### Crystals of space group P3m1 compared by volume per atom, elastic constant C13 and minimum optical phonon frequency

The table lists the volume per atom, elastic constant C13 and minimum optical phonon frequency of 13 crystals of space group P3m1, calculated with PET-OMat-S in UPET.

| crystal | volume per atom (Å³) | C13 (GPa) | min. optical phonon at Γ (cm⁻¹) |
|---|---|---|---|
| HfTaVN3 | 10.5 | 218 | 94.9 |
| Al3CoNiCu | 12.3 | 76 | 121.2 |
| NbCrMo2C2 | 12.3 | 152 | 72.5 |
| MgSnN2 | 14.5 | 58 | 129.1 |
| NiCuSbAs | 17.1 | 72 | 99.2 |
| VGaSnC | 17.3 | 62 | 69.0 |
| ZrHfTi2Mo8 | 17.6 | 141 | 98.7 |
| AgAuPdSn | 21.5 | 66 | 78.0 |
| MnCdPI | 24.1 | 22 | 30.4 |
| Ce2AsN | 26.2 | 47 | 32.5 |
| SrGeP2 | 29.0 | 26 | 28.6 |
| Cd7HgSe8 | 30.0 | 30 | 16.3 |
| NaBiTe2 | 42.0 | 7 | 37.3 |

At 218 GPa, the elastic constant C13 of HfTaVN3 is the highest in the table. That of NaBiTe2, 7 GPa, is the lowest. Crystals with a higher elastic constant C13 mostly have a smaller volume per atom. Compare ZrHfTi2Mo8 with MgSnN2: the elastic constant C13 is 141 GPa and 58 GPa respectively, so ZrHfTi2Mo8 has the higher elastic constant C13, yet its volume per atom is larger (17.6 Å³ against 14.5 Å³).